### Computed band gap on the k-point mesh and maximum atomic spin moment of selected crystals of three elements

This table gives the band gap on the k-point mesh and maximum atomic spin moment of 13 crystals of three elements, as obtained from r2SCAN calculations carried out in VASP. The geometries entering these calculations come from a prior relaxation with PBE+U. Gaps under 0.1 eV are given as zero. The column with the mean atomic mass contains no calculated values. These follow from the formula of each crystal.

```
crystal   structure  mean atomic mass (u)  gap on the k-point mesh (eV)  max. spin moment of an atom (μB)
CrCu2F5        C2/c                 34.26                          0.00                               3.0
MgNi2O4    I4_1/amd                 29.38                          0.00                               0.9
Cs2NiF5        C2/m                 52.44                          1.09                               2.2
V2Co4O9       P-3c1                 32.11                          0.00                               2.6
NiBiO3          P-1                 63.13                          0.46                               1.6
Zr2Fe4O9       P3c1                 36.65                          0.00                               4.0
Cr2MoO6        Aea2                 32.88                          0.87                               2.9
Na2MnO2        C2/c                 26.58                          0.78                               4.4
ScMn2O5        Cmcm                 29.35                          0.00                               3.4
CrAg4O4        Cmcm                 60.83                          0.00                               1.7
Li2Co2O3   P4_32_12                 25.68                          0.96                               2.5
Y3MnO6       Cmc2_1                 41.77                          0.51                               3.6
LiMn2O4        Imma                 25.83                          0.34                               3.8
```

Li2Co2O3 and LiMn2O4 have nearly the same mean atomic mass (25.68 u and 25.83 u), but their band gap on the k-point mesh differs clearly: 0.96 eV for Li2Co2O3 and 0.34 eV for LiMn2O4. Knowing the mean atomic mass of a crystal in this set tells one little about its band gap on the k-point mesh.